## Comparing elastic constant C44 and transverse speed of sound in crystals of two elements

What the table holds is the elastic constant C44 and transverse speed of sound of 13 crystals of two elements, and every value comes from a PET-OMat-S calculation run in UPET.

| crystal | structure | C44 (GPa) | transverse speed of sound (km/s) |
|---|---|---|---|
| VN | rock salt | 113.9 | 4.9 |
| SiGe4 | R-3m | 41.5 | 3.2 |
| TaAl12 | Im-3 | 32.1 | 3.1 |
| Mn2Mo | P6_3/mmc | 82.7 | 3.2 |
| NbAs | I4_1md | 92.9 | 3.3 |
| Ni2Pd | P-3m1 | 71.0 | 2.8 |
| CoMo3 | Pm-3n | 76.8 | 3.1 |
| TaW | CsCl type | 60.4 | 1.9 |
| Co2P | antifluorite | 87.0 | 3.9 |
| RbF | rock salt | 10.8 | 1.9 |
| Cu7Ir | P4/mmm | 89.9 | 2.2 |
| NiSe | zinc blende | 9.6 | 1.0 |
| FeNi2 | P-6m2 | 64.7 | 3.0 |

Nothing in the table has a transverse speed of sound above that of VN, 4.9 km/s, or below that of NiSe, 1.0 km/s. Broadly, crystals with a higher transverse speed of sound also have a higher elastic constant C44, though not every pair follows this. One exception is SiGe4 against Cu7Ir: SiGe4 has the higher transverse speed of sound (3.2 km/s against 2.2 km/s), yet its elastic constant C44 is lower, 41.5 GPa against 89.9 GPa.